Calculated shear modulus and c-axis Drude plasma energy, crystals of three elements

Runs in the unnamed plane-wave code with r2SCAN gave the shear modulus and c-axis Drude plasma energy of the 8 crystals of three elements listed in the table.

| crystal | structure | shear modulus (GPa) | c-axis Drude plasma energy (eV) |
|---|---|---|---|
| Mo2SbP | P-6m2 | 104.81 | 5.674 |
| Al3CuPt | P3m1 | 80.27 | 4.786 |
| NiAgRu2 | P4/mmm | 79.60 | 4.818 |
| TaAl2Rh | P4/mmm | 79.51 | 4.209 |
| AlCuRu2 | I-4m2 | 67.82 | 3.825 |
| CuAgRu | P3m1 | 55.94 | 4.640 |
| YTiGa | P4/nmm | 43.49 | 2.093 |
| Ti3Cu2Mo | P4/mmm | 41.63 | 3.708 |

A higher shear modulus tended to go with a higher c-axis Drude plasma energy in this table. One case ran the other way: Al3CuPt, with the higher shear modulus (80.27 GPa against 79.60 GPa for NiAgRu2), had a c-axis Drude plasma energy of 4.786 eV, lower than the 4.818 eV of NiAgRu2. The shear modulus was highest for Mo2SbP (104.81 GPa) and lowest for Ti3Cu2Mo (41.63 GPa).